We look at 9 crystals that contain cadmium. Their effective hole mass, effective electron mass, volume per atom and formation energy were calculated with PBE. The code was VASP.

```
crystal        structure  hole mass (mₑ)  electron mass (mₑ)  volume per atom (Å³)  formation energy (eV/atom)
Zn2CdHg2S5          Imm2            0.22                0.08                 23.85                      -0.479
Be3Cd5Te8             Cm            0.25                0.11                 30.58                      -0.361
Cd3SeS2               Cm            0.27                0.10                 27.31                      -0.625
Mg3Cd2TeS4           R3m            0.31                0.17                 26.07                      -1.004
Cs2Y2Cd2TeSe5       Amm2            0.45                0.24                 34.42                      -1.324
Rb2Cd2I3Cl3        P-4m2            0.63                0.17                 36.67                      -1.199
CdPbS2              P3m1            0.79                0.42                 30.73                      -0.475
Mg8ZnCdO10          C2/m            2.09                0.32                 10.11                      -2.383
Cr2CdSe4          spinel            3.67                0.14                 22.91                      -0.562
```

Cr2CdSe4 has the largest effective hole mass, at 3.67 mₑ. Zn2CdHg2S5 has the smallest, at 0.22 mₑ. Crystals with a larger effective electron mass mostly have a larger effective hole mass as well. Cs2Y2Cd2TeSe5 and Cr2CdSe4 are one exception. The effective electron mass of Cs2Y2Cd2TeSe5 is larger (0.24 mₑ against 0.14 mₑ). But its effective hole mass is smaller (0.45 mₑ against 3.67 mₑ). Group the crystals. 4 of them contain sulfur, with a mean effective hole mass of 0.40 mₑ. The others give a mean of 1.42 mₑ. Volumes from PBE are usually slightly larger than measured ones, and densities slightly lower.